Calculated change in volume per atom and distance to the site's neighbours of point defects in crystals that contain tin

Using GFN1-xTB as implemented in tblite 0.8.0, we computed the change in volume per atom and distance to the site's neighbours of 7 point defects in crystals that contain tin. The table below summarizes these values.

| crystal | crystal structure | defect | change in volume (%) | mean distance to neighbours (Å) |
|---|---|---|---|---|
| Si3Ge4Sn | Cm | 12.5% C | -9.236 | 2.0898 |
| Sn | diamond | 6.25% Al | -4.709 | 2.5526 |
| Ge5Sn | C2/m | 25% As | -1.262 | 2.5476 |
| SiSn | R3m | 6.67% Sb | 0.284 | 2.6158 |
| Ge3Sn | P-4m2 | 4.17% Al | -0.064 | 2.4803 |
| Ge4Sn | Imm2 | 12.5% As | -1.090 | 2.4603 |
| Si3Sn | P-4m2 | 25% Bi | 1.185 | 2.6837 |

The distance to the site's neighbours and the change in volume per atom largely move together, so a larger distance to the site's neighbours mostly comes with a larger change in volume per atom. An exception is Sn with 6.25% Al: its distance to the site's neighbours is larger than that of Ge3Sn with 4.17% Al (2.5526 Å against 2.4803 Å), yet its change in volume per atom is smaller (-4.709 % against -0.064 %). The change in volume per atom ranges from -9.236 % for Si3Ge4Sn with 12.5% C up to 1.185 % for Si3Sn with 25% Bi.